## Table of distance to the site's neighbours and change in volume per atom for point defects in crystals that contain phosphorus

The table lists distance to the site's neighbours and change in volume per atom for 10 point defects in crystals that contain phosphorus. All values are calculated with r2SCAN+D3(BJ)-ATM in the unnamed plane-wave code.

```
crystal     crystal structure                      defect  mean distance to neighbours (Å)  change in volume (%)
NbPS4                     I-4   W-doped, cell of 48 atoms                           2.2496                -0.788
RuPSe                  P2_1/c                      25% Te                           2.5402                 7.008
SrCuP                P6_3/mmc  Sn-doped, cell of 24 atoms                           2.5405                 3.725
Al5GaAs2P4               P3m1                       5% Zn                           2.4065                -0.141
MgGeP2                  I-42d  Au-doped, cell of 40 atoms                           2.4417                -0.759
Ta4As3P                    C2                    16.7% Ge                           2.6227                 0.449
Mg2PN3                 Cmc2_1  As-doped, cell of 36 atoms                           2.1569                 6.287
MoP2                   Cmc2_1  Ru-doped, cell of 36 atoms                           2.4840                -0.334
Be3P2                    Ia-3  Mg-doped, cell of 40 atoms                           2.4241                 2.329
In6AsP5                  C222  Mg-doped, cell of 24 atoms                           2.5308                -0.558
```

Ta4As3P with 16.7% Ge has the largest distance to the site's neighbours (2.6227 Å), and As-doped Mg2PN3 has the smallest distance to the site's neighbours (2.1569 Å). Distance to the site's neighbours shows no clear dependence on change in volume per atom among these crystals.